### Calculated minimum direct gaps for crystals that contain magnesium

We used the unnamed code with PBE0 to calculate the minimum direct gaps of 12 crystals that contain magnesium, and the table summarizes what came out. The geometries used here come from earlier relaxations with PBEsol. The mean atomic mass is not a result of the calculations but follows directly from the formula.

\begin{tabular}{lrrr}
\hline
crystal & structure & mean atomic mass (u) & minimum direct gap (eV) \\
\hline
MgZnO2 & R3m & 30 & 3.90 \\
MgF2 & rutile & 21 & 10.15 \\
Mg2ZnHgS4 & Cm & 55 & 3.04 \\
Mg5TeSe4 & I-4m2 & 57 & 3.66 \\
MgF2 & fluorite & 21 & 10.17 \\
MgSc2ZrO6 & P4/mmm & 30 & 1.22 \\
Mg2SiO4 & P-3m1 & 20 & 7.34 \\
Mg2SeS & P-4m2 & 40 & 4.52 \\
MgGaInO4 & R3m & 39 & 4.57 \\
MgO & wurtzite & 20 & 5.82 \\
MgSiAs2 & I-42d & 51 & 2.41 \\
MgO & P6\_3/mmc & 20 & 5.73 \\
\hline
\end{tabular}

As a rule, though not in every case, the crystals with a higher mean atomic mass are those with a smaller minimum direct gap. A counterexample is Mg5TeSe4, whose mean atomic mass (57 u) is higher than that of MgSc2ZrO6 (30 u) but whose minimum direct gap (3.66 eV) is larger than the value for MgSc2ZrO6 (1.22 eV). The comparison of MgF2 (rutile) and MgO (P6_3/mmc) does not fit the tendency either, since MgF2 (rutile) has the higher mean atomic mass, 21 u against 20 u, while its minimum direct gap is larger, 10.15 eV against 5.73 eV for MgO (P6_3/mmc). At one end of the range sits MgF2 (fluorite), whose minimum direct gap is 10.17 eV, and at the other end sits MgSc2ZrO6, with 1.22 eV.